Listed below are the maximum atomic spin moments of 9 crystals that contain vanadium, as calculated with optB86b-vdW in VASP. The crystal structures had been relaxed with PBE+D3(BJ) before these calculations. Unlike the other columns, the mean atomic mass is simply worked out from the formula.

| crystal | structure | mean atomic mass (u) | max. spin moment of an atom (μB) |
|---|---|---|---|
| VSnTe4 | P2/m | 113.3 | 1.014 |
| VWTe2S2 | P-6m2 | 92.4 | 0.683 |
| VSnTe2S2 | P-6m2 | 81.5 | 0.840 |
| VMoTe2S2 | P-6m2 | 77.7 | 0.694 |
| VWS4 | P-3m1 | 60.5 | 0.648 |
| VWS4 | P-6m2 | 60.5 | 0.645 |
| VSbS4 | P6_3/mmc | 50.2 | 0.986 |
| VSnS4 | P-3m1 | 49.6 | 0.574 |
| VMoS4 | P-3m1 | 45.9 | 0.643 |

On the whole, a higher mean atomic mass tends to come with a larger maximum atomic spin moment. An exception: VWTe2S2 has a mean atomic mass of 92.4 u and VSbS4 one of 50.2 u, so the mean atomic mass of VWTe2S2 is higher. Even so, the maximum atomic spin moment of VWTe2S2 (0.683 μB) is smaller than that of VSbS4 (0.986 μB). VSbS4 and VSnS4 have nearly the same mean atomic mass (50.2 u and 49.6 u), but clearly different values of the maximum atomic spin moment: 0.986 μB and 0.574 μB.